Crystals of three elements: minimum direct gaps

The table gives calculated minimum direct gaps for 13 crystals of three elements. The calculations were done in PySCF 2.15.1 at the PBEsol+D3 level. We did not relax the structures in this step. They had already been relaxed with PBE+D3(BJ). The mean atomic mass in the table is not a calculated result, since it follows directly from the formula.

| crystal | structure | minimum direct gap (eV) | mean atomic mass (u) |
|---|---|---|---|
| Al2TeSe | P-6m2 | 1.066 | 65.1 |
| Ga4Se3S | P3m1 | 0.717 | 68.5 |
| In3Se2S | Cm | 0.332 | 89.1 |
| In4Se3S | Cm | 0.244 | 91.0 |
| ZnSnO2 | P4mm | 1.740 | 54.0 |
| Sn2SeS3 | P3m1 | 1.004 | 68.8 |
| BaSnF4 | P4/nmm | 3.462 | 55.3 |
| Bi3Te2Se | P3m1 | 0.258 | 160.2 |
| Al2SeS | R3m | 2.293 | 41.2 |
| CdSnO2 | P4mm | 1.012 | 65.8 |
| Al4Se3S | P3m1 | 2.026 | 47.1 |
| BiSbI6 | R3 | 2.139 | 136.5 |
| AlB3N4 | P-6m2 | 2.303 | 14.4 |

Looking at the minimum direct gap, the two ends are BaSnF4 (3.462 eV) and In4Se3S (0.244 eV). In general, the minimum direct gap goes down as the mean atomic mass goes up, although not in every case. One case that goes against this is BiSbI6 compared with Ga4Se3S. With a mean atomic mass of 136.5 u against 68.5 u, BiSbI6 has the higher mean atomic mass, but its minimum direct gap of 2.139 eV is larger than the 0.717 eV of Ga4Se3S. We split the table into the 8 crystals that contain selenium and the others. The mean minimum direct gap is 0.993 eV for the first group and 2.131 eV for the second.